We calculated the net spin moment per atom, surface energy and work function of 15 films that contain cobalt with PBEsol. The runs were done in GPAW. The table below collects the results.

| crystal | crystal structure | film | net moment per atom (μB) | surface energy (J/m²) | work function (eV) |
|---|---|---|---|---|---|
| CoSi(110) | CsCl type | 5.8 Å | 0.021 | 1.16 | 5.0 |
| CoNiSi2(110) | Pmm2 | 6.5 Å | 0.021 | 1.50 | 4.9 |
| Al2Co(11-20) | P-3m1 | 5.5 Å | 0.279 | 1.79 | 4.3 |
| Ga3Co2Ir(110) | P4/mmm | 4.1 Å | 0.283 | 1.78 | 4.9 |
| SrCo2P2(101) | I4/mmm | 3.5 Å | 0.333 | 1.40 | 4.6 |
| AlCo2Cu(001) | C2/c | 8.3 Å | 0.577 | 1.77 | 4.8 |
| ZnCo(11-20) | WC type | 5.1 Å | 0.714 | 1.82 | 4.4 |
| CoNiRu(11-20) | P3m1 | 5.1 Å | 0.721 | 2.84 | 4.6 |
| CoCu(001) | Pmmn | 5.0 Å | 0.769 | 2.09 | 4.4 |
| Co3Cu2(001) | C2/m | 3.9 Å | 1.016 | 2.37 | 4.5 |
| Co5Pt(001) | P2/m | 12.2 Å | 1.500 | 2.71 | 5.2 |
| AlFe3Co2(110) | P4/mmm | 3.9 Å | 1.848 | 2.34 | 4.8 |
| FeCo4(100) | C2/m | 3.6 Å | 1.938 | 2.89 | 4.8 |
| Fe3Co2Ni(100) | Cmmm | 7.6 Å | 2.085 | 2.63 | 4.9 |
| Mn2AlCo(110) | F-43m | 4.0 Å | 2.101 | 2.82 | 4.3 |

A similar net spin moment per atom does not imply a similar surface energy here. ZnCo(11-20) and CoNiRu(11-20) have net spin moments per atom of 0.714 μB and 0.721 μB but surface energies of 1.82 J/m² and 2.84 J/m². We observe a positive trend between the net spin moment per atom and the surface energy. Exceptions may occur. AlFe3Co2(110) and CoNiRu(11-20) run against this trend. AlFe3Co2(110) has the larger net spin moment per atom (1.848 μB against 0.721 μB). Yet its surface energy is lower (2.34 J/m² against 2.84 J/m²). For the 3 crystals that contain iron, the net spin moment per atom averages 1.957 μB. For the others, it averages 0.695 μB.